**Calculated maximum atomic spin moments of crystals that contain oxygen**

This section reports the maximum atomic spin moments of 9 crystals that contain oxygen. The values were computed at the PBEsol level using GPAW 26.7.0. The crystal structures had been relaxed with PBE before these calculations. Mean atomic masses are taken from the formula of each crystal.

```
crystal          mean atomic mass (u)  max. spin moment of an atom (μB)
NiPO4 (P3_121)                   25.6                              1.89
AlFeO3 (R3c)                     26.2                              3.94
LiMnAsO4 (I-4)                   28.7                              4.31
CrNiO2 (P3m1)                    35.7                              2.94
HfV3O8 (P-4m2)                   38.3                              1.05
MnRuO3 (R3c)                     40.8                              3.26
MoO2 (P4_2/mnm)                  42.6                              1.68
TiVW2O10 (Pmm2)                  44.7                              0.48
Ru3O4 (Fd-3m)                    52.5                              0.44
```

A higher mean atomic mass usually goes together with a smaller maximum atomic spin moment in this table. LiMnAsO4 and NiPO4 run against this tendency. LiMnAsO4 has the higher mean atomic mass (28.7 u against 25.6 u), yet its maximum atomic spin moment is larger (4.31 μB against 1.89 μB).